Using GPAW, the work function and density of states near the Fermi level of 10 films that contain copper were calculated with LDA. The results are tabulated below. The geometries used here were obtained from an earlier relaxation with r2SCAN.

```json
[
  {"crystal": "Al3Cu2Ag(110)", "crystal structure": "P2/m", "film": "9.5 Å", "work function (eV)": 4.518, "DOS within 0.2 eV of the Fermi level (states/eV per atom)": 0.25},
  {"crystal": "AlCu(11-20)", "crystal structure": "WC type", "film": "8.3 Å", "work function (eV)": 4.326, "DOS within 0.2 eV of the Fermi level (states/eV per atom)": 0.36},
  {"crystal": "Cu2Sn3(0001)", "crystal structure": "P6_3/mmc", "film": "18.8 Å", "work function (eV)": 4.466, "DOS within 0.2 eV of the Fermi level (states/eV per atom)": 0.37},
  {"crystal": "Al2CuIr(110)", "crystal structure": "Cmme", "film": "8.6 Å", "work function (eV)": 4.956, "DOS within 0.2 eV of the Fermi level (states/eV per atom)": 0.38},
  {"crystal": "LaCuAuGe2(100)", "crystal structure": "I-4m2", "film": "10.7 Å", "work function (eV)": 4.224, "DOS within 0.2 eV of the Fermi level (states/eV per atom)": 0.42},
  {"crystal": "Al2Cu(111)", "crystal structure": "antifluorite", "film": "16.5 Å", "work function (eV)": 4.515, "DOS within 0.2 eV of the Fermi level (states/eV per atom)": 0.42},
  {"crystal": "HfCu2P2(10-11)", "crystal structure": "P-3m1", "film": "8.6 Å", "work function (eV)": 5.459, "DOS within 0.2 eV of the Fermi level (states/eV per atom)": 0.43},
  {"crystal": "MgAl2Cu(001)", "crystal structure": "Cmcm", "film": "3.5 Å", "work function (eV)": 4.201, "DOS within 0.2 eV of the Fermi level (states/eV per atom)": 0.79},
  {"crystal": "Cu2PS4(101)", "crystal structure": "I-42m", "film": "13.8 Å", "work function (eV)": 5.934, "DOS within 0.2 eV of the Fermi level (states/eV per atom)": 0.89},
  {"crystal": "Zr2Cu(001)", "crystal structure": "I4/mmm", "film": "22.1 Å", "work function (eV)": 4.162, "DOS within 0.2 eV of the Fermi level (states/eV per atom)": 1.12}
]
```

The work function is largest for Cu2PS4(101) and smallest for Zr2Cu(001), with values of 5.934 eV and 4.162 eV respectively. In these data, the density of states near the Fermi level gives no clear indication of the work function.